Crystals of space group Cmc2_1 and their density, volume per atom and minimum direct gap

The numbers below are calculated, not measured. They give density, volume per atom and minimum direct gap for 6 crystals of space group Cmc2_1, from PBE runs in GPAW.

```json
[
  {"crystal": "HfSiTe4", "density (g/cm³)": 6.5, "volume per atom (Å³)": 30.7, "minimum direct gap (eV)": 0.6},
  {"crystal": "K2S3", "density (g/cm³)": 2.1, "volume per atom (Å³)": 28.2, "minimum direct gap (eV)": 1.3},
  {"crystal": "Al2InAs3", "density (g/cm³)": 4.3, "volume per atom (Å³)": 25.3, "minimum direct gap (eV)": 1.0},
  {"crystal": "Cs2PbO3", "density (g/cm³)": 6.1, "volume per atom (Å³)": 23.6, "minimum direct gap (eV)": 1.5},
  {"crystal": "Na2S3", "density (g/cm³)": 2.2, "volume per atom (Å³)": 21.9, "minimum direct gap (eV)": 1.3},
  {"crystal": "Li2S3", "density (g/cm³)": 1.9, "volume per atom (Å³)": 19.4, "minimum direct gap (eV)": 1.9}
]
```

Crystals with a larger volume per atom mostly have a smaller minimum direct gap. It's a tendency, not a rule. Compare K2S3 with Al2InAs3. K2S3 has a larger volume per atom (28.2 Å³ against 25.3 Å³). Its minimum direct gap, though, is larger: 1.3 eV against 1.0 eV. Li2S3 has the largest minimum direct gap, at 1.9 eV. HfSiTe4 has the smallest, at 0.6 eV. Group the crystals by whether they contain sulfur. The 3 that do have a mean minimum direct gap of 1.5 eV. The others come to 1.0 eV.